**Young's modulus and elastic constant C33 of crystals of space group R-3m**

The table lists the Young's modulus and elastic constant C33 of 6 crystals of space group R-3m. All values were calculated with PBEsol in the unnamed code.

```
crystal   Young's modulus (GPa)  C33 (GPa)
ZnBe6Ni                     200     327.50
InAgO2                       88     317.54
AmRbO2F2                     64      62.63
KLuTe2                       48      50.51
KGdTe2                       43      44.70
KDyTe2                       40      45.05
```

The elastic constant C33 ranges from 44.70 GPa for KGdTe2 to 327.50 GPa for ZnBe6Ni. Crystals with a higher elastic constant C33 tend to have a higher Young's modulus.

An exception is KDyTe2. Its elastic constant C33 of 45.05 GPa is higher than the 44.70 GPa of KGdTe2. Its Young's modulus of 40 GPa is lower than the 43 GPa of KGdTe2. For the 3 crystals that contain potassium, the elastic constant C33 averages 46.75 GPa. The remaining crystals average 235.89 GPa.